## Minimum direct gaps of crystals of space group R3m

We calculated the minimum direct gaps of 8 crystals of space group R3m with HSE06+D4, running the calculations in the unnamed code. The table gathers the results. The geometry of each crystal comes from an earlier relaxation with PBEsol, a separate method. The mean atomic mass is listed for convenience. It is taken from the formula, not from the calculations.

| crystal | mean atomic mass (u) | minimum direct gap (eV) |
|---|---|---|
| Ga4SbP3 | 61.7 | 0.5 |
| Ga3In4As7 | 85.2 | 0.5 |
| Al2Ga3N5 | 33.3 | 3.6 |
| ZnS | 48.7 | 3.5 |
| Ga7SbAs6 | 75.7 | 0.5 |
| CaZn3O4 | 37.5 | 2.7 |
| Ga3In2N5 | 50.9 | 1.2 |
| SiC | 20.0 | 4.2 |

A crystal with a higher mean atomic mass will, more often than not, have a smaller minimum direct gap. Not every pair follows this rule. ZnS has a higher mean atomic mass than CaZn3O4 (48.7 u against 37.5 u), yet its minimum direct gap is larger: 3.5 eV against 2.7 eV. A mean minimum direct gap of 1.3 eV for the 5 crystals that contain gallium stands against 3.5 eV for all the others.